Crystals of space group I4_1md that contain germanium: calculated formation energy and lattice parameter a

We calculated the formation energy and lattice parameter a of 8 crystals of space group I4_1md that contain germanium with SevenNet-l3i5, using SevenNet 0.13.0, and the results are collected in the following table. The mean atomic mass was obtained from the formula and not from the calculations.

```
crystal,formation energy (eV/atom),a (Å),mean atomic mass (u)
LaPtGe,-1.127,4.29,136
LaIrGe,-0.868,4.46,135
LaGaGe,-0.762,4.35,94
SmAlGe,-0.679,4.23,83
NdAlGe,-0.700,4.28,81
LaAlGe,-0.732,4.37,80
GeSnO4,-1.581,6.61,43
SiGeO4,-2.086,6.15,27
```

The largest lattice parameter a in the table is that of GeSnO4, at 6.61 Å, whereas SmAlGe, at 4.23 Å, has the smallest. The data indicate an inverse tendency: where the formation energy is higher, the lattice parameter a is mostly smaller. An exception is LaAlGe: its formation energy (-0.732 eV/atom) is higher than that of LaPtGe (-1.127 eV/atom), yet its lattice parameter a (4.37 Å) is larger than that of LaPtGe (4.29 Å).